The mean nearest-neighbour distance, formation energy and density of 12 crystals of space group P6_222 appear in the table that follows. They come from calculations with SevenNet-l3i5, carried out in SevenNet 0.13.0. We should add that the mean atomic mass comes from the formula of each crystal rather than from the calculations.

| crystal | mean nearest-neighbour distance (Å) | mean atomic mass (u) | formation energy (eV/atom) | density (g/cm³) |
|---|---|---|---|---|
| CrPb2 | 3.236 | 155.47 | 0.47 | 9.943 |
| Mg2Pt | 2.740 | 81.23 | -0.67 | 7.051 |
| Mg2Co | 2.632 | 35.85 | 0.07 | 3.490 |
| LaAl2B | 2.426 | 50.92 | -0.23 | 4.540 |
| LaPt2B | 2.377 | 134.97 | -0.94 | 12.498 |
| LaZn2B | 2.365 | 70.12 | -0.14 | 6.313 |
| SiS2 | 2.162 | 30.74 | -0.36 | 1.849 |
| SnO2 | 1.948 | 50.24 | -1.24 | 3.533 |
| TiO2 | 1.824 | 26.62 | -3.01 | 2.187 |
| GeO2 | 1.749 | 34.88 | -1.56 | 3.451 |
| SiO2 | 1.623 | 20.03 | -2.79 | 2.372 |
| CO2 | 1.402 | 14.67 | -0.60 | 2.909 |

As a general tendency, where the density is higher, the mean atomic mass is higher too. Compare CO2 with SiS2: CO2 has the higher density, 2.909 g/cm³ as against 1.849 g/cm³, and yet its mean atomic mass (14.67 u) is lower than that of SiS2 (30.74 u).

The atoms of SiS2 take up more room than those of CO2, at 27.60 Å³ against 8.37 Å³. Because density is the mean atomic mass divided by the volume per atom, that is the whole reason SiS2 is the less dense, even though its atoms are heavier. The density is highest for LaPt2B (12.498 g/cm³) and lowest for SiS2 (1.849 g/cm³). Averaged over the 3 crystals that contain lanthanum, the density comes to 7.784 g/cm³, compared with 4.087 g/cm³ for the rest.